## Summary of density and volume per atom for crystals that contain hafnium

Calculations with LDA, carried out in SIESTA 5.4.2, provide the density and volume per atom of the 7 crystals that contain hafnium listed below. The mean atomic mass is not a calculated result. It follows directly from the chemical formula.

```
crystal      structure  density (g/cm³)  mean atomic mass (u)  volume per atom (Å³)
HfTaC2          P4/mmm           14.067                 95.87                11.316
Zr4Hf3N7          C2/m           10.358                 71.32                11.433
Zr5HfN6           C2/m            8.598                 59.89                11.567
HfV2WSi4            Pm            8.563                 72.07                13.976
Hf2TiNiSi4          Pm            8.023                 71.98                14.900
Zr2HfCo6Si6       C2/m            7.625                 58.87                12.821
HfTi3Si4          Pmmm            6.208                 54.30                14.524
```

In general, crystals with a larger volume per atom have a lower density, although the relation is not strict. One exception is HfV2WSi4, compared with Zr2HfCo6Si6. Although the volume per atom of HfV2WSi4 is larger (13.976 Å³ against 12.821 Å³), its density (8.563 g/cm³) is higher than that of Zr2HfCo6Si6 (7.625 g/cm³). A larger volume per atom would by itself make HfV2WSi4 less dense than Zr2HfCo6Si6. Its atoms, however, are heavier on average (72.07 u against 58.87 u), and this accounts for its higher density. The largest volume per atom in the table belongs to Hf2TiNiSi4 (14.900 Å³). The smallest belongs to HfTaC2 (11.316 Å³). HfTaC2 and Zr4Hf3N7 have almost equal volumes per atom, 11.316 Å³ and 11.433 Å³. Their densities, however, are clearly different: 14.067 g/cm³ and 10.358 g/cm³. Calculations of this kind do not establish whether all of these crystals can be made, and some of them exist only on paper.